### The density, volume per atom and formation energy of crystals of space group Cm that contain carbon

For 16 crystals of space group Cm that contain carbon we compute the density, volume per atom and formation energy with PBEsol, using VASP, and collect the results in the table below. The column of mean atomic masses follows from the formulas and owes nothing to the calculations.

| crystal | density (g/cm³) | mean atomic mass (u) | volume per atom (Å³) | formation energy (eV/atom) |
|---|---|---|---|---|
| Ta2NbW3C6 | 13.8 | 89.9 | 10.80 | -0.2239 |
| Zr5Hf2CN6 | 9.1 | 64.9 | 11.81 | -1.8516 |
| GeSn3C2 | 6.5 | 75.5 | 19.40 | 0.6835 |
| Sn9C | 6.0 | 108.0 | 30.09 | 0.2874 |
| NaLuC4 | 4.5 | 41.0 | 14.99 | 0.3226 |
| Si4GeC3 | 3.7 | 27.6 | 12.56 | 0.1788 |
| Si7Ge3SnC | 3.8 | 45.4 | 19.67 | 0.2143 |
| Ge9C | 5.5 | 66.6 | 20.22 | 0.2077 |
| Si5Sn2C3 | 4.3 | 41.4 | 15.96 | 0.3284 |
| HfTiCN | 9.7 | 63.1 | 10.75 | -1.4740 |
| Si7Ge4C | 3.7 | 41.6 | 18.91 | 0.1781 |
| TaSi2C3 | 6.2 | 45.5 | 12.13 | 0.5174 |
| Ta3W3C5 | 15.4 | 104.9 | 11.34 | -0.2984 |
| TiTaCN | 10.4 | 63.7 | 10.22 | -1.2248 |
| Ta2Nb3CN4 | 10.9 | 70.9 | 10.75 | -1.1609 |
| Si9C | 2.5 | 26.5 | 17.69 | 0.1049 |

Among these crystals, Sn9C has the largest volume per atom, 30.09 Å³, and TiTaCN the smallest, 10.22 Å³. Crystals with a higher formation energy mostly have a larger volume per atom as well. TaSi2C3 and Ge9C depart from the trend. With a formation energy of 0.5174 eV/atom, TaSi2C3 exceeds Ge9C (0.2077 eV/atom), yet the volume per atom of TaSi2C3, 12.13 Å³, is smaller than that of Ge9C, 20.22 Å³. If we separate the 4 crystals that contain tin from the rest, their mean volume per atom is 21.28 Å³, against 13.51 Å³ for the remainder.